Notes on mean nearest-neighbour distance and minimum direct gap of films with (11-20) faces

The table below lists the mean nearest-neighbour distance and minimum direct gap of 12 films with (11-20) faces, which I calculated with HSE06 in the unnamed code.

| crystal | crystal structure | film | mean nearest-neighbour distance (Å) | minimum direct gap (eV) |
|---|---|---|---|---|
| Zn4CdTeSe4(11-20) | R3m | 4.1 Å | 2.4286 | 3.2 |
| ZnTe(11-20) | P6_422 | 9.2 Å | 2.6249 | 1.3 |
| Zn2Cd3Te3S2(11-20) | R3m | 6.4 Å | 2.5351 | 2.5 |
| GaBiTeO6(11-20) | P312 | 7.8 Å | 1.9140 | 3.6 |
| MgTiO3(11-20) | R3c | 5.1 Å | 1.8441 | 5.1 |
| CdCN2(11-20) | R-3m | 12.3 Å | 1.4927 | 3.4 |
| BaMg2As2(11-20) | P-3m1 | 8.9 Å | 2.7498 | 1.9 |
| In2O3(11-20) | R-3c | 11.0 Å | 2.0923 | 2.0 |
| CaSnO3(11-20) | R-3 | 8.3 Å | 2.0666 | 3.8 |
| CdSnO3(11-20) | R3c | 8.3 Å | 2.0445 | 2.2 |
| ScInS2(11-20) | P6_3/mmc | 3.7 Å | 2.5721 | 3.1 |
| La2MgHfO6(11-20) | R-3 | 5.7 Å | 2.0581 | 5.0 |

As a rule in this table, a larger minimum direct gap goes together with a smaller mean nearest-neighbour distance. I note Zn4CdTeSe4(11-20) against CdSnO3(11-20) as an exception: the minimum direct gap is 3.2 eV vs. 2.2 eV, so the minimum direct gap of Zn4CdTeSe4(11-20) is larger, while its mean nearest-neighbour distance, 2.4286 Å, is larger than the 2.0445 Å I get for CdSnO3(11-20). ScInS2(11-20) and In2O3(11-20) also go against the trend: ScInS2(11-20) has the larger minimum direct gap (3.1 eV against 2.0 eV), yet its mean nearest-neighbour distance is larger, 2.5721 Å against 2.0923 Å for In2O3(11-20). I get the largest mean nearest-neighbour distance for BaMg2As2(11-20), at 2.7498 Å, and the smallest mean nearest-neighbour distance for CdCN2(11-20), at 1.4927 Å.